**Crystals of four elements: calculated maximum zone-centre phonon frequency without LO shift and elastic constant C12**

I ran MACE-MPA-0 calculations in MACE for 12 crystals of four elements and collected their maximum zone-centre phonon frequency without LO shift and elastic constant C12 in the table below.

| crystal | structure | max. phonon at Γ, no LO shift (cm⁻¹) | C12 (GPa) |
|---|---|---|---|
| Ta3Nb3V2N8 | P3m1 | 566 | 219.29 |
| FeNi2Ir3Si3 | P3m1 | 378 | 193.14 |
| Ti4Nb2CN5 | P-3m1 | 649 | 165.98 |
| CoNiOsSi6 | P3m1 | 352 | 146.15 |
| CoCuIr4O8 | F-43m | 483 | 144.82 |
| YGaIn2O6 | R3 | 591 | 135.59 |
| AlCdNi6C2 | P4/mmm | 563 | 117.57 |
| Zn2GaIn3O8 | R-3m | 579 | 98.86 |
| Ba3Zr2PbO9 | P-3m1 | 725 | 83.29 |
| La4MgP4O | P-43m | 396 | 56.78 |
| AlIn4SbP4 | I-4 | 380 | 47.59 |
| Mg2Zn2CdS5 | R3m | 374 | 43.07 |

The elastic constant C12 ranges from 43.07 GPa for Mg2Zn2CdS5 to 219.29 GPa for Ta3Nb3V2N8. I see no clear relation between elastic constant C12 and maximum zone-centre phonon frequency without LO shift in this table.